Calculated band gap and surface energy of films that contain selenium

Listed below are the band gap and surface energy of 10 films that contain selenium. All values are calculated, with PBE as the method and VASP as the program.

| crystal | crystal structure | film | band gap (eV) | surface energy (J/m²) |
|---|---|---|---|---|
| Ti2SeS(100) | Imm2 | 10.0 Å | 0.000 | 1.35 |
| Ti3Se4(0001) | P6_3/m | 8.9 Å | 0.000 | 0.76 |
| Pb3Se2S(11-20) | P-3m1 | 6.5 Å | 0.000 | 0.50 |
| Te5Se(100) | P2 | 11.6 Å | 0.362 | 0.41 |
| Pt3Te2Se4(010) | C2/m | 3.9 Å | 0.000 | 0.37 |
| BaPSe3(010) | P2_1/c | 4.1 Å | 0.000 | 0.36 |
| MgCd4Se5(11-20) | R3m | 6.5 Å | 1.636 | 0.32 |
| Pb2SeS(100) | Pmmn | 8.6 Å | 1.269 | 0.24 |
| ZnCdSe2(11-20) | P3m1 | 4.2 Å | 2.348 | 0.18 |
| Cd3Te2Se(11-20) | P3m1 | 4.6 Å | 1.905 | 0.16 |

The values of surface energy are bounded by those of Ti2SeS(100) and Cd3Te2Se(11-20), at 1.35 J/m² and 0.16 J/m² respectively. On the whole, band gap and surface energy move in opposite directions across the table, although individual crystals depart from this. The comparison of Te5Se(100) with BaPSe3(010) runs against this tendency. Although the band gap of Te5Se(100) is larger, at 0.362 eV compared with 0.000 eV, its surface energy of 0.41 J/m² is higher than the 0.36 J/m² of BaPSe3(010). A distinction can be drawn between the 3 crystals that contain cadmium, with a mean surface energy of 0.22 J/m², and the rest, with 0.57 J/m².